The following values of minimum direct gaps were obtained from r2SCAN calculations in VASP 6.6.1 for 9 crystals that contain carbon. The structures entering these calculations were taken from an earlier relaxation with PBEsol. The mean atomic mass is not a result of the calculations, but follows directly from the formula.

```
crystal,structure,minimum direct gap (eV),mean atomic mass (u)
Cs2PtC2,P-3m1,1.361,97
Sn3CO8,Cmmm,0.251,41
SnC2O6,C2,3.887,27
KC,Immm,3.513,26
CaCN2,R-3m,4.824,20
SiC2,P-3m1,2.353,17
SiCO4,P2,7.332,17
CaH2CClO3,C2/m,4.086,17
Li2CO3,C2/m,5.351,12
```

The minimum direct gap ranges from 0.251 eV for Sn3CO8 to 7.332 eV for SiCO4. Crystals with a larger minimum direct gap tend to have a lower mean atomic mass. The tendency does not hold for every pair. For SnC2O6, the minimum direct gap is larger than for SiC2 (3.887 eV and 2.353 eV), but the mean atomic mass is higher (27 u and 17 u).